### Computed outward shift of the neighbours and maximum gap near the Fermi level of point defects in crystals that contain sulfur

We run CP2K with PBEsol on 7 point defects in crystals that contain sulfur and report their calculated outward shift of the neighbours and maximum gap near the Fermi level in the table.

| crystal | crystal structure | defect | mean outward shift of neighbours (Å) | max. gap near the Fermi level (eV) |
|---|---|---|---|---|
| SrBiS2F | – | F vacancy, sheet, cell of 19 atoms | 0.18 | 1.133 |
| Ge3TeSeS | P3m1 | Se vacancy, cell of 23 atoms | −0.20 | 0.270 |
| ZnCd5Se5S | Pm | Zn-on-Cd antisite (site 5 of 5), cell of 24 atoms | −0.15 | 0.415 |
| ZnCd3SeS3 | P3m1 | Se-on-S antisite (site 2 of 3), cell of 32 atoms | 0.08 | 0.976 |
| Cd2SeS | P3m1 | Se-on-S antisite (site 2 of 2), cell of 32 atoms | 0.08 | 0.541 |
| Ge4Te3S | Pm | Ge vacancy (next to 1 S and 5 Te), cell of 31 atoms | −0.02 | 0.339 |
| LiHS | Pmc2_1 | S vacancy (site 2 of 2), cell of 23 atoms | −1.60 | 3.421 |

Sorting by the outward shift of the neighbours leaves the maximum gap near the Fermi level without any clear pattern.